Table below has 8 point defects in crystals that contain niobium. Columns: density of states near the Fermi level, maximum shift of a host atom and outward shift of the neighbours. All values calculated with PBEsol in VASP 6.6.1.

| crystal | crystal structure | defect | DOS within 0.4 eV of the Fermi level (states/eV per atom) | max. shift of a host atom (Å) | mean outward shift of neighbours (Å) |
|---|---|---|---|---|---|
| NbAlCo2 | P4/mmm | Al vacancy, cell of 31 atoms | 0.94 | 0.0 | -0.02 |
| HfTiNbN3 | I4mm | N vacancy (next to 4 Hf, 1 Nb and 1 Ti), cell of 29 atoms | 0.38 | 0.0 | 0.03 |
| Nb3CN2 | Immm | Nb vacancy (site 1 of 2), cell of 29 atoms | 0.37 | 0.1 | 0.02 |
| ZrNbN2 | P-6m2 | Zr-on-Nb antisite, cell of 36 atoms | 0.37 | 0.0 | 0.04 |
| ZrTiNbN3 | Imm2 | Nb vacancy, cell of 29 atoms | 0.37 | 0.1 | 0.07 |
| Ta3NbC4 | Pmmm | Nb-on-Ta antisite (site 1 of 2), cell of 32 atoms | 0.32 | 0.0 | 0.01 |
| Zr3NbC4 | R-3m | C vacancy (next to 3 Nb and 3 Zr), cell of 31 atoms | 0.26 | 0.1 | 0.08 |
| TaNb7N8 | Fmm2 | Nb vacancy (site 1 of 4), cell of 31 atoms | 0.23 | 0.1 | 0.10 |

Outward shift of the neighbours and density of states near the Fermi level tend to move in opposite directions here. There are exceptions. Not all pairs follow. For the N vacancy in HfTiNbN3, outward shift of the neighbours is 0.03 Å and density of states near the Fermi level is 0.38 states/eV per atom. For the Nb-on-Ta antisite in Ta3NbC4, outward shift of the neighbours is 0.01 Å and density of states near the Fermi level is 0.32 states/eV per atom. So the larger outward shift of the neighbours comes with the higher density of states near the Fermi level here. Largest value of density of states near the Fermi level is for the Al vacancy in NbAlCo2 (0.94 states/eV per atom). Smallest is for the Nb vacancy in TaNb7N8 (0.23 states/eV per atom).